On the distance to the site's neighbours and change in volume per atom of point defects in crystals that contain titanium

The 14 point defects in crystals that contain titanium in the following table are characterised by their distance to the site's neighbours and change in volume per atom, each value being the result of a calculation with SevenNet-0 in SevenNet.

| crystal | crystal structure | defect | mean distance to neighbours (Å) | change in volume (%) |
|---|---|---|---|---|
| TiSi | Pnma | 12.5% V | 2.59 | -1.98 |
| TiAl | P4/mmm | W-doped, cell of 32 atoms | 2.82 | -0.61 |
| Hf4Ti3N7 | R-3m | 3.57% O | 2.24 | -0.10 |
| SrTiO3 | cubic perovskite | 14.3% La | 2.74 | 0.10 |
| HfTiC2 | C2/m | 12.5% Nb | 2.25 | 0.50 |
| Ti4AlSi3 | Pm | 8.33% Ga | 2.62 | 0.59 |
| ZrTiO4 | Pmc2_1 | N-doped, cell of 24 atoms | 1.98 | 0.91 |
| TiB2 | P6/mmm | 12.5% Nb | 2.41 | 1.20 |
| ZrTiNO | R3m | 14.3% Nb | 2.30 | 1.27 |
| TiGe2 | Fddd | 12.5% Hf | 2.87 | 1.28 |
| Ti3Ni4 | R-3 | 6.25% Pt | 2.60 | 1.43 |
| TiZnO3 | R-3 | 25% Cd | 2.31 | 3.55 |
| TiSiO4 | Cmmm | Ag-doped, cell of 24 atoms | 2.13 | 6.25 |
| Zr2HfTi2N5 | I4/mmm | 20% Cl | 2.82 | 15.17 |

The largest change in volume per atom in the table belongs to Zr2HfTi2N5 with 20% Cl and the smallest to TiSi with 12.5% V, the two values being 15.17 % and -1.98 %. As far as this set of crystals is concerned, the distance to the site's neighbours gives no clear indication of the change in volume per atom. The 3 crystals that contain zirconium have a mean change in volume per atom of 5.78 %, whereas the others average 1.11 %.